Calculated band gap, density and lattice parameter a of crystals with the antifluorite structure

For 6 crystals with the antifluorite structure, the table gives band gap, density and lattice parameter a. The values come from r2SCAN calculations that I run in GPAW. Unlike the other columns, the mean atomic mass follows directly from the formula.

| crystal | band gap (eV) | density (g/cm³) | mean atomic mass (u) | a (Å) |
|---|---|---|---|---|
| Rh2P | 0.00 | 9.284 | 78.93 | 5.5331 |
| Cu2Ru | 0.00 | 8.173 | 76.05 | 5.7025 |
| In2Pb | 0.00 | 7.459 | 145.61 | 7.3000 |
| Mg2C | 1.11 | 2.520 | 20.21 | 5.4261 |
| Ca2C | 0.42 | 2.480 | 30.72 | 6.2729 |
| Be2C | 1.51 | 2.435 | 10.01 | 4.3433 |

With one element going down a group (Be2C 1.51 eV, Mg2C 1.11 eV, Ca2C 0.42 eV), the band gap falls step by step. I see a tendency for the mean atomic mass to be lower in crystals whose band gap is larger.